### Calculated effective hole mass and mean nearest-neighbour distance for crystals that contain barium

Here we look at 8 crystals that contain barium. For each one, the table gives the effective hole mass and mean nearest-neighbour distance, calculated with SCAN using VASP.

```
crystal             hole mass (mₑ)  mean nearest-neighbour distance (Å)
BaTiS3 (R3m)                   0.5                               2.5148
BaZr2SnO6 (Amm2)               2.7                               2.1340
BaSrTi2O6 (Pmm2)               1.2                               2.0721
BaNbAsO6 (P312)                1.5                               1.9621
BaTiO3 (R3m)                   1.5                               2.0690
Ba2ZrSnO6 (P4/mmm)             1.3                               2.2433
BaNa2SiSe4 (I-42m)             1.0                               2.5528
Ba2ZrTiO6 (P4/mmm)             1.4                               2.1845
```

Among these crystals, the effective hole mass is largest for BaZr2SnO6, where it reaches 2.7 mₑ. It is smallest for BaTiS3, at 0.5 mₑ. Comparing any two crystals in the table, the one with the larger mean nearest-neighbour distance will usually have the smaller effective hole mass. This is a general pattern rather than a rule without exceptions. One exception is given by Ba2ZrTiO6 and BaSrTi2O6, with values of mean nearest-neighbour distance of 2.1845 Å and 2.0721 Å and values of effective hole mass of 1.4 mₑ and 1.2 mₑ. Here the crystal with the larger mean nearest-neighbour distance, Ba2ZrTiO6, has the larger effective hole mass. It helps to compare groups. Among the 3 crystals that contain zirconium, the effective hole mass averages 1.8 mₑ, whereas the remaining crystals average 1.1 mₑ.